Band gaps across crystals of space group P1 that contain germanium, as calculated

VASP calculations at the PBE level supplied the band gaps of the 13 crystals of space group P1 that contain germanium collected here. The structures themselves come from an earlier relaxation with PBEsol. The mean atomic mass column is read off the formula, not computed in the runs.

| crystal | band gap (eV) | mean atomic mass (u) |
|---|---|---|
| Ge2BiSbTe5 | 0.16 | 123.78 |
| GeSnSb2Te5 | 0.00 | 119.21 |
| PdPt3Si2Ge2 | 0.00 | 111.64 |
| GeSeS | 1.81 | 61.22 |
| ZrHf2Ge3N8 | 2.25 | 55.58 |
| Li2AlGa2Ge | 0.00 | 42.16 |
| LaYSiGeO7 | 4.45 | 40.05 |
| SiGeSn2O8 | 2.61 | 38.84 |
| SiGe3N4O2 | 3.31 | 33.40 |
| Mg4Si2GeSnN8 | 2.74 | 28.55 |
| Ti2SiGeN4O2 | 2.49 | 28.45 |
| Si2GeN4 | 3.75 | 26.40 |
| Si3GeN4O2 | 4.28 | 24.49 |

Sorting the table by band gap reveals a broad trend: crystals with a larger band gap mostly have a lower mean atomic mass. The rule does not hold for every pair. LaYSiGeO7 has a larger band gap than Ti2SiGeN4O2 (4.45 eV against 2.49 eV), yet a higher mean atomic mass (40.05 u against 28.45 u). The 8 crystals that contain silicon have a mean band gap of 2.95 eV, against 0.84 eV for the rest.